## Density, mean nearest-neighbour distance and minimum direct gap across crystals that contain magnesium

The following table gathers the density, mean nearest-neighbour distance and minimum direct gap of 11 crystals that contain magnesium. All values come from calculations with PW91, carried out in VASP 6.6.1.

| crystal | density (g/cm³) | mean nearest-neighbour distance (Å) | minimum direct gap (eV) |
|---|---|---|---|
| MgH2 (rutile) | 1.44 | 1.937 | 4.61 |
| Mg2Si (antifluorite) | 1.98 | 2.754 | 1.86 |
| MgZnO2 (P4/mmm) | 5.11 | 2.143 | 2.66 |
| MgGa2O4 (spinel) | 5.01 | 1.999 | 3.13 |
| MgCdTeS (P3m1) | 4.13 | 2.576 | 0.64 |
| MgGeN2 (R-3m) | 5.34 | 2.099 | 2.67 |
| MgCdSe2 (R-3m) | 5.47 | 2.797 | 0.78 |
| MgSc2O4 (spinel) | 3.47 | 2.066 | 3.83 |
| MgPbSe2 (R-3m) | 6.38 | 2.874 | 0.91 |
| MgZnSe2 (R-3m) | 5.10 | 2.708 | 0.62 |
| MgTiO3 (R-3) | 3.80 | 1.914 | 3.50 |

In most cases, a crystal with a larger mean nearest-neighbour distance has a smaller minimum direct gap, though this should be read as a tendency rather than a strict rule. The tendency does not hold for MgPbSe2 and MgZnSe2. With a larger mean nearest-neighbour distance (2.874 Å against 2.708 Å), MgPbSe2 still has a larger minimum direct gap (0.91 eV against 0.62 eV). The minimum direct gap ranges from 0.62 eV for MgZnSe2 up to 4.61 eV for MgH2.

As a rule, PW91 overestimates volumes slightly, so the resulting densities come out slightly too low.